# Table of volume per atom and entropy at 298 K for crystals that contain aluminium

For 11 crystals that contain aluminium, I ran PET-OMAD-S calculations in UPET 0.3.1 and collected the volume per atom and entropy at 298 K in the table below.

<table>
<tr><th>crystal</th><th>structure</th><th>volume per atom (Å³)</th><th>entropy at 298 K (J/(K·mol of atoms))</th></tr>
<tr><td>LuAl3</td><td>Cu3Au type</td><td>17.94</td><td>29.7</td></tr>
<tr><td>Al2Pt</td><td>antifluorite</td><td>17.07</td><td>28.8</td></tr>
<tr><td>BaSrNbAlO6</td><td>F-43m</td><td>12.15</td><td>20.7</td></tr>
<tr><td>TiAlPd2</td><td>Heusler</td><td>14.74</td><td>36.8</td></tr>
<tr><td>Sc2AlIn5</td><td>I4/mmm</td><td>21.09</td><td>39.0</td></tr>
<tr><td>Al3Co</td><td>P4/mmm</td><td>13.77</td><td>24.4</td></tr>
<tr><td>Al3Sb2P</td><td>P3m1</td><td>25.98</td><td>30.1</td></tr>
<tr><td>Al6PN5</td><td>P31m</td><td>11.74</td><td>12.6</td></tr>
<tr><td>Al4AsP3</td><td>P-4m2</td><td>21.04</td><td>23.2</td></tr>
<tr><td>AlInHgSe4</td><td>I-4</td><td>27.08</td><td>40.4</td></tr>
<tr><td>Li4Al4SiGe3</td><td>P-43m</td><td>17.47</td><td>24.1</td></tr>
</table>

The volume per atom ranges from 11.74 Å³ for Al6PN5 up to 27.08 Å³ for AlInHgSe4. There is a tendency for the volume per atom to be larger where the entropy at 298 K is higher.

An exception to this is TiAlPd2 compared with Al4AsP3. Its entropy at 298 K is higher (36.8 J/(K·mol of atoms) against 23.2 J/(K·mol of atoms)), and still its volume per atom (14.74 Å³) is smaller than that of Al4AsP3 (21.04 Å³). Compare LuAl3 and Al3Sb2P: almost equal in entropy at 298 K (29.7 J/(K·mol of atoms) vs. 30.1 J/(K·mol of atoms)), yet the volume per atom differs clearly (17.94 Å³ vs. 25.98 Å³).